**Crystals of space group I-4 that contain selenium: effective hole mass, electronic permittivity and band gap**

This table lists the effective hole mass, electronic permittivity and band gap of 8 crystals of space group I-4 that contain selenium, as calculated with r2SCAN in the unnamed plane-wave code.

```
crystal     hole mass (mₑ)  electronic relative permittivity  band gap (eV)
GaAuSiSe4             1.32                             7.904          1.498
MgGa2Se4              0.94                             5.830          2.481
AlAgSiSe4             0.92                             6.219          2.319
Mg4BeSe5              0.53                             4.517          3.457
LiGa2AgSe4            0.48                             6.343          1.781
Al4SeC2S              0.46                             6.323          1.874
GaCuSiSe4             0.46                             7.473          1.881
ZnGa2Se4              0.35                             6.748          2.041
```

The highest electronic permittivity in the table belongs to GaAuSiSe4 (7.904), the lowest to Mg4BeSe5 (4.517). Where the band gap is larger, the electronic permittivity tends to be lower. One exception is GaCuSiSe4: its band gap is larger than that of LiGa2AgSe4 (1.881 eV against 1.781 eV), yet its electronic permittivity is higher (7.473 against 6.343).